# The substitution energy and distance to the site's neighbours of gallium-doped crystals

We calculated the substitution energy and distance to the site's neighbours of 10 gallium-doped crystals. The calculations used PBEsol and were run in VASP 6.6.1.

| crystal | crystal structure | defect | substitution energy (eV) | mean distance to neighbours (Å) |
|---|---|---|---|---|
| CdPt3 | Cu3Au type | Ga-doped, cell of 32 atoms | -0.975 | 2.7601 |
| FeNi3 | I4/mmm | Ga-doped, cell of 32 atoms | -0.848 | 2.4930 |
| Si3GeSnC3 | P3m1 | Ga-doped, cell of 32 atoms | -0.365 | 2.2949 |
| Pd2Si | antifluorite | Ga-doped, cell of 24 atoms | 0.264 | 2.5078 |
| PtRhW6 | P4/mmm | Ga-doped, cell of 32 atoms | 0.520 | 2.7904 |
| ZnCdSnO4 | Imma | Ga-doped, cell of 28 atoms | 1.110 | 2.0527 |
| Zn3Cd3TeS5 | P3m1 | Ga-doped, cell of 36 atoms | 1.175 | 2.4342 |
| MgZn3SeS3 | R3m | Ga-doped, cell of 32 atoms | 1.410 | 2.4399 |
| GeSn3O8 | Pmmm | Ga-doped, cell of 24 atoms | 1.502 | 2.0188 |
| TiSiO4 | F-43m | Ga-doped, cell of 24 atoms | 5.568 | 1.7997 |

The largest distance to the site's neighbours belongs to Ga-doped PtRhW6, at 2.7904 Å. The smallest belongs to Ga-doped TiSiO4, at 1.7997 Å. The substitution energy and the distance to the site's neighbours tend to move in opposite directions. A higher substitution energy usually comes with a smaller distance to the site's neighbours. An exception to the trend: Ga-doped PtRhW6 has a higher substitution energy than Ga-doped FeNi3 (0.520 eV against -0.848 eV), but a larger distance to the site's neighbours (2.7904 Å against 2.4930 Å). Ga-doped MgZn3SeS3 and Ga-doped Si3GeSnC3 form one more exception. The substitution energy is higher for Ga-doped MgZn3SeS3 (1.410 eV) than for Ga-doped Si3GeSnC3 (-0.365 eV). The distance to the site's neighbours, however, is larger for Ga-doped MgZn3SeS3. It is 2.4399 Å, compared with 2.2949 Å for Ga-doped Si3GeSnC3. The 3 crystals that contain oxygen have a mean distance to the site's neighbours of 1.9571 Å. The others have a mean of 2.5315 Å.

All defects here are neutral. The energies refer to exchange of atoms with the pure elements.